For 9 crystals that contain copper the table gives Poisson's ratio, Young's modulus and elastic constant C44, each value calculated at the EAM level with LAMMPS 22 Jul 2025.

```
crystal    structure  Poisson's ratio  Young's modulus (GPa)  C44 (GPa)
CuPtMo6         Pm-3             0.31                 261.36      81.22
Co2NiCu         R-3m             0.32                 178.44      57.59
TiAl2Cu          R3m             0.33                  82.91      27.41
Cu2AgPt          R3m             0.37                 110.16      32.51
CoCuPt2        I-4m2             0.38                 161.48      88.02
Ni2CuPt12       I4/m             0.38                 201.14      96.35
NiCu2Ag        P-3m1             0.38                  82.60      26.79
TiCu2Ag      Heusler             0.39                  68.74      69.38
Al3CuPt         P3m1             0.43                  35.93      21.78
```

There is a tendency here: where the Young's modulus is higher, the elastic constant C44 is usually higher too. An exception is TiAl2Cu: its Young's modulus is higher than that of TiCu2Ag (82.91 GPa against 68.74 GPa), yet its elastic constant C44 is lower (27.41 GPa against 69.38 GPa). CuPtMo6 comes out with the highest Young's modulus in the table, 261.36 GPa, while Al3CuPt has the lowest, 35.93 GPa.